## Band gap, electron affinity and ionisation energy in a set of films that contain magnesium

The table lists 12 films that contain magnesium with their band gap, electron affinity and ionisation energy, calculated with HSEsol in VASP. Before these calculations, the crystal structures had been relaxed with PBE.

```
crystal,crystal structure,film,band gap (eV),electron affinity (eV),ionisation energy (eV)
Na2MgZnSb2(100),–,"9 Å, Mg at the surface",0.87,2.982,3.86
Mg3SeO2(11-20),P-3m1,9.9 Å,0.62,3.743,4.36
Na4MgTe2Cl2(100),I4/mmm,8.8 Å,1.91,2.898,4.81
MgO(001),Pm-3n,6.6 Å,1.61,3.512,5.13
MgHf2O5(001),Cmcm,10.5 Å,4.96,1.652,6.61
MgZnO2(11-20),R3m,4.9 Å,3.55,3.122,6.67
MgCdSe2(11-20),P3m1,8.6 Å,2.90,3.853,6.75
MgCdSn2O6(0001),–,"10 Å, Cd at the surface",3.56,3.328,6.89
Mg2SeS(11-20),P3m1,10.3 Å,3.82,3.116,6.94
MgZnSeS(11-20),P3m1,4.1 Å,4.07,2.995,7.06
MgSnO3(0001),–,"10 Å, Mg at the surface",4.49,2.907,7.39
MgAlGaO4(11-20),R3m,4.8 Å,4.30,3.390,7.69
```

The largest band gap belongs to MgHf2O5(001), at 4.96 eV. The smallest belongs to Mg3SeO2(11-20), at 0.62 eV. Crystals with a higher ionisation energy mostly have a larger band gap as well. The tendency does not hold for Mg2SeS(11-20) and MgHf2O5(001). Although Mg2SeS(11-20) has the higher ionisation energy, 6.94 eV compared with 6.61 eV, its band gap of 3.82 eV is smaller than the 4.96 eV of MgHf2O5(001).